## The outward shift of the neighbours, density of states near the Fermi level and maximum shift of a host atom of point defects in crystals that contain sulfur

Using rev-vdW-DF2 in VASP 6.6.1, we obtain the outward shift of the neighbours, density of states near the Fermi level and maximum shift of a host atom of 8 point defects in crystals that contain sulfur. The table below lists the results.

| crystal | crystal structure | defect | mean outward shift of neighbours (Å) | DOS within 0.4 eV of the Fermi level (states/eV per atom) | max. shift of a host atom (Å) |
|---|---|---|---|---|---|
| NbWSeS3 | P3m1 | W-on-Se antisite, cell of 24 atoms | -0.3 | 0.5 | 0.321 |
| TaCrS4 | P-6m2 | S vacancy (next to 3 Ta), cell of 23 atoms | -0.1 | 0.5 | 0.095 |
| HfTaTe2S2 | P3m1 | Ta-on-Te antisite (next to 3 Ta), cell of 24 atoms | -0.2 | 0.5 | 0.271 |
| TiPtSe2S2 | P-3m1 | S-on-Pt antisite, cell of 24 atoms | 0.0 | 0.4 | 0.043 |
| TaMoSe2S2 | P-6m2 | S vacancy, cell of 23 atoms | 0.2 | 0.2 | 0.402 |
| PtSeS | P3m1 | S-on-Se antisite (site 2 of 4), cell of 36 atoms | 0.0 | 0.2 | 0.055 |
| ZrPtSe2S2 | P3m1 | Se-on-Pt antisite, cell of 24 atoms | 0.1 | 0.2 | 0.177 |
| TaMoSeS3 | P3m1 | S-on-Ta antisite, cell of 24 atoms | 0.1 | 0.2 | 0.260 |

Where the density of states near the Fermi level is higher, the outward shift of the neighbours is mostly smaller. The outward shift of the neighbours is largest for the S vacancy in TaMoSe2S2, at 0.2 Å, and smallest for the W-on-Se antisite in NbWSeS3, at -0.3 Å.